# Table of Poisson's ratio, elastic constant C11 and lattice parameter a for crystals with the antifluorite structure

This table contains 10 crystals with the antifluorite structure. For each, the Poisson's ratio, elastic constant C11 and lattice parameter a were calculated with PBEsol in GPAW.

```
crystal  Poisson's ratio  C11 (GPa)   a (Å)
Mg2Ge              0.178     112.21  6.3680
Li2Se              0.202      67.83  5.9776
Mg2Pb              0.252      67.03  6.8183
K2O                0.301      67.38  6.3333
Rb2O               0.337      63.12  6.6995
Mg2Pt              0.340     117.22  6.2173
Rh2As              0.340     378.01  5.6877
Rh2Sb              0.360     263.52  5.9762
Ru2P               0.394     453.03  5.4954
Zn2Ge              0.405      85.91  5.9422
```

The Poisson's ratio ranges from 0.178 for Mg2Ge to 0.405 for Zn2Ge. Across the table, the Poisson's ratio mostly decreases as the lattice parameter a increases. Compared with Li2Se, Rb2O has a larger lattice parameter a (6.6995 Å against 5.9776 Å) but a Poisson's ratio that is higher (0.337 against 0.202). This pair runs against the tendency. A mean Poisson's ratio of 0.257 is found for the 3 crystals that contain magnesium, compared with 0.334 for the rest. A similar lattice parameter a does not imply a similar Poisson's ratio: Mg2Ge has 6.3680 Å and 0.178, K2O has 6.3333 Å and 0.301.